# Crystals of space group Pmn2_1 that contain silicon: density of states near the Fermi level, volume per atom and density

The table that follows gathers 16 crystals of space group Pmn2_1 that contain silicon together with their density of states near the Fermi level, volume per atom and density. The values are not measured but calculated, with PBEsol as implemented in VASP.

| crystal | DOS within 0.2 eV of the Fermi level (states/eV per atom) | volume per atom (Å³) | density (g/cm³) |
|---|---|---|---|
| TiMnSi2 | 0.55 | 12.84 | 5.1 |
| TiWSi2 | 0.49 | 14.26 | 8.4 |
| ZrCoSi2 | 0.44 | 13.90 | 6.2 |
| NiCuSi2 | 0.40 | 12.53 | 5.9 |
| ZnCuSi2 | 0.37 | 14.62 | 5.3 |
| CoCuSi2 | 0.35 | 12.12 | 6.1 |
| HfTiSiC | 0.34 | 13.47 | 8.2 |
| CoPdSiGe | 0.34 | 13.60 | 8.1 |
| CoPdSi2 | 0.33 | 12.96 | 7.1 |
| Pt2SiSn | 0.28 | 17.01 | 13.1 |
| NiPtSi2 | 0.26 | 13.45 | 9.6 |
| CoPtSi2 | 0.21 | 13.18 | 9.8 |
| PdIrSi2 | 0.18 | 14.31 | 10.3 |
| NiIrSi2 | 0.17 | 13.15 | 9.7 |
| PtIrSiGe | 0.14 | 15.08 | 13.4 |
| PtIrSi2 | 0.13 | 14.47 | 12.7 |

By and large, density and density of states near the Fermi level run against each other in this table. A counterexample: TiWSi2 (density 8.4 g/cm³, density of states near the Fermi level 0.49 states/eV per atom) and CoCuSi2 (density 6.1 g/cm³, density of states near the Fermi level 0.35 states/eV per atom). The density of TiWSi2 is higher, yet its density of states near the Fermi level is higher.

I have separated the 5 crystals that contain platinum from the rest. Their mean density is 11.7 g/cm³, against 7.3 g/cm³ for the others. Going down the group in the series NiIrSi2 9.7 g/cm³, PdIrSi2 10.3 g/cm³, PtIrSi2 12.7 g/cm³, I find that the density increases at every step. The density ranges from 5.1 g/cm³ for TiMnSi2 to 13.4 g/cm³ for PtIrSiGe.